For 14 crystals that contain oxygen, the band gaps were calculated with PBEsol+U in VASP 6.6.1. The values are given below. The crystal structures had been relaxed beforehand with PBEsol. Unlike the other columns, the mean atomic mass is fixed by the formula.

| crystal | structure | band gap (eV) | mean atomic mass (u) |
|---|---|---|---|
| MgSnO2 | Pmn2_1 | 0.97 | 44 |
| BaSrTi2O6 | P4/mmm | 2.29 | 42 |
| Sr2HfNbO6 | P4/mmm | 0.00 | 54 |
| Ba2TiNbO6 | P4/mmm | 0.00 | 51 |
| CrO2 | P4_2/mnm | 0.00 | 28 |
| Sr2HfTiO6 | P4/mcc | 3.09 | 50 |
| ZrHfO4 | P2/c | 4.10 | 56 |
| ZnCdC2O6 | R-3 | 3.49 | 30 |
| MgCoO2 | Pmn2_1 | 1.20 | 29 |
| Mg4ZnO5 | I4/mmm | 3.27 | 24 |
| Sr2HfTiO6 | Pmm2 | 2.78 | 50 |
| EuHfAgWO6 | F-43m | 0.00 | 72 |
| HfO2 | P4_2/mnm | 3.84 | 70 |
| Sr2HfTiO6 | I4/m | 3.15 | 50 |

The mean atomic mass does not follow the band gap in any clear way here.